# Table of mean nearest-neighbour distance and effective electron mass for crystals of space group Amm2

Calculated values of mean nearest-neighbour distance and effective electron mass are given below for 10 crystals of space group Amm2. All calculations were performed with PBEsol in ABINIT 10.8.3.

\begin{tabular}{lrr}
\hline
crystal & mean nearest-neighbour distance (Å) & electron mass (mₑ) \\
\hline
Ba2BiSbCl2O4 & 2.442 & 0.751 \\
Y3BiSeSO4 & 2.403 & 0.983 \\
Y3BiS2O4 & 2.387 & 1.058 \\
KNaTa2O6 & 2.134 & 0.395 \\
NaTa2AgO6 & 2.127 & 0.404 \\
Ba2ZrTiO6 & 2.125 & 0.672 \\
K2TaNbO6 & 2.110 & 0.455 \\
NaNbO3 & 2.018 & 0.475 \\
BaTi2SnO6 & 1.988 & 1.004 \\
NaLiTa2O6 & 1.971 & 0.468 \\
\hline
\end{tabular}

Of the listed crystals, Ba2BiSbCl2O4 has the largest mean nearest-neighbour distance, at 2.442 Å, and NaLiTa2O6 the smallest, at 1.971 Å. Within this set, the mean nearest-neighbour distance and the effective electron mass vary without a clear connection. Values of effective electron mass of 1.004 mₑ for BaTi2SnO6 and 0.468 mₑ for NaLiTa2O6 are found, despite nearly equal values of mean nearest-neighbour distance of 1.988 Å and 1.971 Å.